For 12 crystals that contain aluminium I calculated the band gaps with RPBE, using PySCF, and the following table sets out the results. The geometries used here come from an earlier relaxation with r2SCAN, which is a different method. The column with the mean atomic mass needs no calculation, since the formula already fixes it.

```json
[
  {"crystal": "AlIn3Ag4Te8 (C2)", "mean atomic mass (u)": 114, "band gap (eV)": 0.45},
  {"crystal": "AlInAg2Te4 (I-4)", "mean atomic mass (u)": 108, "band gap (eV)": 0.72},
  {"crystal": "Al3InAg4Te8 (C2)", "mean atomic mass (u)": 103, "band gap (eV)": 0.93},
  {"crystal": "AlAgTe2 (I-42d)", "mean atomic mass (u)": 98, "band gap (eV)": 1.27},
  {"crystal": "LuY3Al2O9 (P31m)", "mean atomic mass (u)": 43, "band gap (eV)": 4.12},
  {"crystal": "Al2AsP (R3m)", "mean atomic mass (u)": 40, "band gap (eV)": 1.54},
  {"crystal": "Al2AsP (Ima2)", "mean atomic mass (u)": 40, "band gap (eV)": 1.42},
  {"crystal": "Al2AsP (P-4m2)", "mean atomic mass (u)": 40, "band gap (eV)": 1.40},
  {"crystal": "Al2AsP (F-43m)", "mean atomic mass (u)": 40, "band gap (eV)": 1.58},
  {"crystal": "BaTiAl2O6 (R32)", "mean atomic mass (u)": 34, "band gap (eV)": 1.57},
  {"crystal": "YAlO3 (P3m1)", "mean atomic mass (u)": 33, "band gap (eV)": 2.88},
  {"crystal": "SrTiAl2O6 (R32)", "mean atomic mass (u)": 29, "band gap (eV)": 1.89}
]
```

- Where the band gap is larger, the mean atomic mass is mostly lower.
- I would point to LuY3Al2O9 and BaTiAl2O6 as a case that goes against this. Although LuY3Al2O9 has the larger band gap (4.12 eV, compared with 1.57 eV), its mean atomic mass (43 u) is higher than that of BaTiAl2O6 (34 u).
- Splitting the table into the 4 crystals that contain oxygen and the rest, I find mean values of band gap of 2.62 eV and 1.16 eV.